**Table of minimum direct gap and volume per atom for crystals that contain boron**

This exercise uses calculated data for 15 crystals that contain boron. The table gives minimum direct gap and volume per atom, obtained with rev-vdW-DF2 in VASP.

| crystal | structure | minimum direct gap (eV) | volume per atom (Å³) |
|---|---|---|---|
| BS | R-3m | 3.183 | 13.60 |
| BSe | R-3m | 2.927 | 16.38 |
| AlGaB2N4 | Pmm2 | 2.778 | 10.22 |
| ScAl3B2N6 | P3m1 | 2.718 | 9.63 |
| AlBN2 | P-62m | 2.655 | 11.12 |
| AlBN2 | Cmm2 | 2.440 | 11.73 |
| InB2N3 | P6_3/mcm | 2.320 | 12.19 |
| AlB3AsN3 | Imm2 | 2.085 | 11.79 |
| AlBN2 | R32 | 1.715 | 11.06 |
| B2AsN | C2 | 1.392 | 14.41 |
| B6PN5 | P-62m | 1.086 | 10.01 |
| B2PN | Amm2 | 0.943 | 12.23 |
| BP | R3m | 0.881 | 15.94 |
| GaInBN3 | Cmcm | 0.709 | 11.62 |
| B2SbN3 | C2/m | 0.661 | 12.45 |

For BSe the volume per atom is 16.38 Å³, the largest value in the table. For ScAl3B2N6 it is 9.63 Å³, the smallest value. Now we compare the minimum direct gap with the volume per atom. In this table, no clear relation between them can be seen.